## Calculated surface energy and mean nearest-neighbour distance of films that contain titanium

The table below lists the surface energy and mean nearest-neighbour distance of 16 films that contain titanium, all calculated with PET-OMat-S in UPET 0.3.1.

\begin{tabular}{lrrrr}
\hline
crystal & crystal structure & film & surface energy (J/m²) & mean nearest-neighbour distance (Å) \\
\hline
TiSi2(001) & Fddd & 10.7 Å & 1.7 & 2.519 \\
TiPdSi2(010) & Pmc2\_1 & 9.6 Å & 1.3 & 2.452 \\
Ti2Sb(001) & I4/mmm & 14.8 Å & 0.8 & 2.790 \\
TiTaC2(110) & P4/mmm & 6.6 Å & 1.5 & 2.160 \\
TiAl6Ni(010) & C2/m & 7.8 Å & 1.2 & 2.589 \\
TiMo(010) & Cmmm & 11.6 Å & 1.9 & 2.667 \\
TiNi(100) & Cmcm & 11.2 Å & 2.0 & 2.497 \\
TiS(11-20) & WC type & 8.2 Å & 1.4 & 2.431 \\
TiNiSi2(100) & Pmn2\_1 & 9.5 Å & 1.4 & 2.408 \\
Ti4CS(100) & I-4m2 & 4.5 Å & 1.1 & 2.147 \\
TiN(110) & rock salt & 10.4 Å & 2.7 & 2.057 \\
HfTiS4(010) & Pc & 17.9 Å & 0.3 & 2.427 \\
TiTaSi2(100) & Immm & 8.9 Å & 1.8 & 2.574 \\
TiW4(0001) & R-3m & 9.2 Å & 3.3 & 2.598 \\
TiO2(100) & Pbcn & 9.1 Å & 1.1 & 1.845 \\
TiCrS2(10-10) & P-3m1 & 5.9 Å & 0.6 & 2.410 \\
\hline
\end{tabular}

Ti2Sb(001) comes out with the largest mean nearest-neighbour distance in the table, 2.790 Å, whilst TiO2(100) has the smallest mean nearest-neighbour distance, 1.845 Å. No clear trend links the mean nearest-neighbour distance to the surface energy in this set of results.